Computed mean nearest-neighbour distance and density of crystals that contain indium

The values in this table are mean nearest-neighbour distance and density for 15 crystals that contain indium, calculated in MACE at the MACE-MPA-0+D3(BJ) level. The mean atomic mass column comes from the chemical formula alone, not from the calculations.

```
crystal               mean nearest-neighbour distance (Å)  mean atomic mass (u)  density (g/cm³)
Ga2InN3 (Cm)                                         1.97                 49.38            6.452
AlGa2In3N6 (P1)                                      1.97                 49.58            6.256
AlGa6InN8 (P-42m)                                    1.95                 42.01            5.939
Al2In3N5 (I-4m2)                                     2.04                 46.85            5.834
Sc2InN3 (P4/mmm)                                     2.24                 41.13            5.833
GaInO2 (R3m)                                         2.04                 54.14            5.599
Al3InN4 (Pmmm)                                       2.05                 31.47            5.499
AlGa4InSb6 (Cm)                                      2.66                 95.94            5.373
GaInAs2 (R3m)                                        2.51                 83.60            5.368
InCuSeS (Cc)                                         2.37                 72.35            5.299
Ga3In9TeSe9S2 (P31m)                                 2.60                 89.38            5.191
AlIn2Se3 (P1)                                        2.51                 82.26            4.785
AlIn7As2P6 (Pm)                                      2.52                 72.90            4.700
Al5InSb6 (P31m)                                      2.66                 81.69            4.556
Al5InP6 (P3m1)                                       2.37                 36.30            2.860
```

Crystals with a higher density tend to have a smaller mean nearest-neighbour distance, though this is a tendency rather than a strict rule. The trend does not hold everywhere. AlGa4InSb6 has a higher density than Al5InP6 (5.373 g/cm³ vs. 2.860 g/cm³), and still its mean nearest-neighbour distance (2.66 Å) is larger than that of Al5InP6 (2.37 Å).